We calculated the formation energy and mean nearest-neighbour distance of 7 crystals of space group P-3m1 with PET-OMat-S, using UPET. The results are summarized in the table.

```
crystal,formation energy (eV/atom),mean nearest-neighbour distance (Å)
Ti2NbN3,-1.499,2.14
HfTiNbN3,-1.511,2.19
ZrRuN2,-0.460,2.23
LiAgGe2B2,0.278,2.32
Zr2BC,-0.591,2.39
TiV2Fe3,-0.218,2.48
NbW2,-0.047,2.79
```

At 0.278 eV/atom, the formation energy of LiAgGe2B2 is the highest in the set. At the other end is HfTiNbN3, with -1.511 eV/atom. Crystals with a higher formation energy tend to have a larger mean nearest-neighbour distance as well. For LiAgGe2B2 and TiV2Fe3, the relation is reversed. The formation energy of LiAgGe2B2 is higher (0.278 eV/atom against -0.218 eV/atom), but its mean nearest-neighbour distance is smaller (2.32 Å against 2.48 Å). The 3 crystals that contain nitrogen have a mean formation energy of -1.157 eV/atom, while the others have a mean of -0.144 eV/atom.